### The outward shift of the neighbours, maximum shift of a host atom and defect formation energy of selected arsenic vacancies, as calculated

The data set covers 10 arsenic vacancies. For each of them the outward shift of the neighbours, maximum shift of a host atom and defect formation energy were calculated in the unnamed code with PBE, and the results are listed in the table.

| crystal | crystal structure | defect | mean outward shift of neighbours (Å) | max. shift of a host atom (Å) | defect formation energy (eV) |
|---|---|---|---|---|---|
| Tl3AsSe2S | Cm | As vacancy, cell of 27 atoms | -0.7 | 1.88 | 1.7 |
| AlIn2As3 | P3m1 | As vacancy (site 1 of 6), cell of 47 atoms | -0.1 | 0.87 | 3.2 |
| In3SbAs2 | Pm | As vacancy (site 4 of 4), cell of 23 atoms | -0.2 | 0.71 | 2.1 |
| In3Sb2As | C222_1 | As vacancy, cell of 23 atoms | 0.0 | 0.69 | 2.1 |
| Ca2Mg4AsN3 | Cm | As vacancy, cell of 49 atoms | -0.1 | 0.62 | 2.2 |
| BaPd2As2 | I4/mmm | As vacancy, cell of 24 atoms | 0.5 | 0.61 | 0.9 |
| Ga3InAs4 | Amm2 | As vacancy (next to 4 Ga), cell of 31 atoms | 0.0 | 0.55 | 3.1 |
| GaB5As6 | Cm | As vacancy (site 4 of 6), cell of 35 atoms | 0.3 | 0.36 | 4.8 |
| WAs2 | C2/m | As vacancy (6-fold site), cell of 35 atoms | 0.0 | 0.23 | 1.2 |
| CoAs | Pnma | As vacancy, cell of 31 atoms | 0.1 | 0.15 | 1.7 |

- As a rule, though not without exceptions, the crystals whose maximum shift of a host atom is larger are those whose outward shift of the neighbours is smaller.
- One departure from this trend is the As vacancy in BaPd2As2: its maximum shift of a host atom of 0.61 Å is larger than that of the As vacancy in WAs2 (0.23 Å), yet its outward shift of the neighbours, 0.5 Å, is larger than the 0.0 Å of the As vacancy in WAs2.
- With maximum shifts of a host atom of 0.62 Å and 0.61 Å, the As vacancy in Ca2Mg4AsN3 and the As vacancy in BaPd2As2 are almost alike in this respect, yet their outward shifts of the neighbours differ clearly, at -0.1 Å and 0.5 Å.

Only neutral defects are included, and their energies are stated for atoms exchanged with the pure elements.